**Computed maximum zone-centre phonon frequency without LO shift and elastic constant C44 of selected crystals that contain aluminium**

Calculated values of maximum zone-centre phonon frequency without LO shift and elastic constant C44 for 12 crystals that contain aluminium follow. Method: PBEsol. Program: unnamed code.

```
crystal      structure  max. phonon at Γ, no LO shift (cm⁻¹)  C44 (GPa)
TiAl2Co         P4/mmm                                   362        131
Al2NiPt         I4/mmm                                   352         99
AlInCdO4           R3m                                   667         24
NbAl2Ru3        P4/mmm                                   371         99
Al3NiCu2         P-3m1                                   335         56
Al3In2As2P3        R3m                                   439         32
Sc3AlN4         P4/mmm                                   739        180
Al2CoRu         P4/mmm                                   386        135
VAlFe2         Heusler                                   389        145
AlCu2Mo         P4/mmm                                   308        152
AlCoCu2           P4mm                                   339        124
AlNiCu2         P4/mmm                                   321        100
```

- The maximum zone-centre phonon frequency without LO shift and the elastic constant C44 show no consistent connection here.
- Al3NiCu2 (335 cm⁻¹) and AlCoCu2 (339 cm⁻¹) match in maximum zone-centre phonon frequency without LO shift. Their elastic constant C44 differs: 56 GPa for Al3NiCu2, 124 GPa for AlCoCu2.
- Of all entries, Sc3AlN4 shows the highest elastic constant C44 (180 GPa) and AlInCdO4 the lowest elastic constant C44 (24 GPa).